**Calculated electron affinity, ionisation energy and band gap for films that contain oxygen**

The table below gives the electron affinity, ionisation energy and band gap of 9 films that contain oxygen, calculated with PBE+D3(BJ) in CP2K. The crystal structures were relaxed beforehand with PBEsol, a different method from the one used for the values here.

<table>
<tr><th>crystal</th><th>crystal structure</th><th>film</th><th>electron affinity (eV)</th><th>ionisation energy (eV)</th><th>band gap (eV)</th></tr>
<tr><td>KLaC2O6(100)</td><td>Pmn2_1</td><td>5.1 Å</td><td>2.4</td><td>5.774</td><td>3.40</td></tr>
<tr><td>MgZnO2(11-20)</td><td>–</td><td>8 Å, Zn at the surface</td><td>3.5</td><td>5.488</td><td>1.97</td></tr>
<tr><td>AlGaO3(11-20)</td><td>R3c</td><td>7.3 Å</td><td>4.9</td><td>7.136</td><td>2.26</td></tr>
<tr><td>SiGeO4(001)</td><td>P2_1/c</td><td>7.0 Å</td><td>4.3</td><td>7.198</td><td>2.88</td></tr>
<tr><td>GaAuO3(010)</td><td>Cc</td><td>18.8 Å</td><td>5.0</td><td>6.335</td><td>1.34</td></tr>
<tr><td>MgZn3O4(010)</td><td>Cm</td><td>6.5 Å</td><td>4.1</td><td>5.965</td><td>1.84</td></tr>
<tr><td>AlBiO3(11-20)</td><td>R-3</td><td>7.6 Å</td><td>3.5</td><td>5.992</td><td>2.53</td></tr>
<tr><td>Ge2SnO6(001)</td><td>C2/c</td><td>8.0 Å</td><td>6.1</td><td>7.054</td><td>0.98</td></tr>
<tr><td>SnSiO4(010)</td><td>Cmmm</td><td>12.9 Å</td><td>5.7</td><td>7.236</td><td>1.56</td></tr>
</table>

The band gap ranges from 0.98 eV for Ge2SnO6(001) up to 3.40 eV for KLaC2O6(100). On balance, a larger electron affinity goes with a smaller band gap in this set. SiGeO4(001) and MgZnO2(11-20) illustrate an exception: the electron affinity of SiGeO4(001) (4.3 eV) is larger than that of MgZnO2(11-20) (3.5 eV), but the band gap of SiGeO4(001) (2.88 eV) is larger than that of MgZnO2(11-20) (1.97 eV).